We calculated ionisation energy, surface energy, band gap and mean nearest-neighbour distance for 13 films that contain oxygen with PBE. CP2K was used for all runs. The results are listed below.

```
crystal	crystal structure	film	ionisation energy (eV)	surface energy (J/m²)	band gap (eV)	mean nearest-neighbour distance (Å)
RbO(100)	Immm	12.5 Å	1.9	0.41	0.81	2.1673
SrO(001)	rock salt	7.8 Å	3.5	0.53	2.49	2.5563
CaHfTeO2(100)	I4mm	3.8 Å	4.4	0.55	1.68	2.2097
LaLuO3(11-20)	P3m1	3.8 Å	4.5	0.89	2.86	2.1623
TiWO4(001)	P2/c	4.9 Å	5.3	0.72	0.93	1.8721
Ta2O5(010)	Cmmm	12.9 Å	5.5	0.63	0.96	1.9278
HfO2(100)	P4_2/nmc	12.4 Å	5.6	1.47	3.72	2.0400
ZrTiO4(010)	P2/c	11.0 Å	5.8	1.42	2.73	1.9218
LaTaO4(100)	I-4m2	4.0 Å	6.5	0.42	4.00	1.9722
ScAlO3(001)	Pnma	7.5 Å	6.6	1.62	3.63	1.9229
LaTi2TaO8(100)	I-4m2	10.6 Å	6.6	0.17	2.71	1.8727
SnO2(100)	rutile	14.5 Å	8.1	1.09	0.82	2.0852
SiO2(0001)	P3_221	7.3 Å	8.6	2.18	3.81	1.5914
```

Where the mean nearest-neighbour distance is larger, the ionisation energy is mostly lower. Compare SnO2(100) with TiWO4(001). The mean nearest-neighbour distance is 2.0852 Å for SnO2(100) and 1.8721 Å for TiWO4(001). The ionisation energy is 8.1 eV for SnO2(100) and 5.3 eV for TiWO4(001), so SnO2(100) has the higher ionisation energy despite its larger mean nearest-neighbour distance. The largest mean nearest-neighbour distance is found for SrO(001), with 2.5563 Å. The smallest is found for SiO2(0001), with 1.5914 Å.